Point defects in crystals that contain oxygen: distance to the site's neighbours and change in volume per atom

The table lists distance to the site's neighbours and change in volume per atom for 19 point defects in crystals that contain oxygen, calculated with PET-OMat-S+D3(BJ) in UPET.

```
crystal    crystal structure                      defect  mean distance to neighbours (Å)  change in volume (%)
LaGaS2O                 Pbcm  As-doped, cell of 40 atoms                            2.299                 4.312
LiO                 P6_3/mmc                    2.78% As                            1.804                 3.633
ZnAg2SiO4                 Pc   S-doped, cell of 32 atoms                            2.147                 2.599
LiTaO3                   R3c  Cd-doped, cell of 40 atoms                            2.326                 2.588
BaO                NiAs type   P-doped, cell of 48 atoms                            3.012                 2.580
Zn4GeSnO8              F-43m  Cd-doped, cell of 28 atoms                            2.262                 2.530
GeO2                  rutile                      25% Fe                            1.951                 2.454
AlGaO3                   R-3                     16.7% N                            2.012                 2.361
TaSbO5                    Pm  Zr-doped, cell of 28 atoms                            2.081                 2.002
Ba2HfTiO6             P4/mmm  Sc-doped, cell of 40 atoms                            2.111                 1.544
Sc3InO6                   R3  Hg-doped, cell of 40 atoms                            2.436                 1.157
HfTi3O8                 P2/m                     6.25% N                            2.060                 0.876
Cu2O                   Pn-3m                    6.25% Ge                            2.117                 0.513
Si3SnO8                 C2/m                     4.17% N                            1.902                 0.460
Ba3Nb2O8                R-3m  Ta-doped, cell of 26 atoms                            1.865                −0.034
MgZn3O4                P-43m  Al-doped, cell of 32 atoms                            1.805                −0.071
ZrTiPb2O6               P4mm  In-doped, cell of 30 atoms                            2.333                −0.138
CrO3                    Ama2                       25% V                            1.744                −0.637
Sr2ZrHfO6               I4/m   Y-doped, cell of 30 atoms                            2.594                −1.377
```

No pattern connecting change in volume per atom and distance to the site's neighbours emerges from this table. Close in change in volume per atom (2.588 %, 2.580 %), Cd-doped LiTaO3 and P-doped BaO are clearly apart in distance to the site's neighbours (2.326 Å, 3.012 Å). As-doped LaGaS2O has the largest change in volume per atom in the table (4.312 %), and Y-doped Sr2ZrHfO6 has the smallest change in volume per atom (−1.377 %).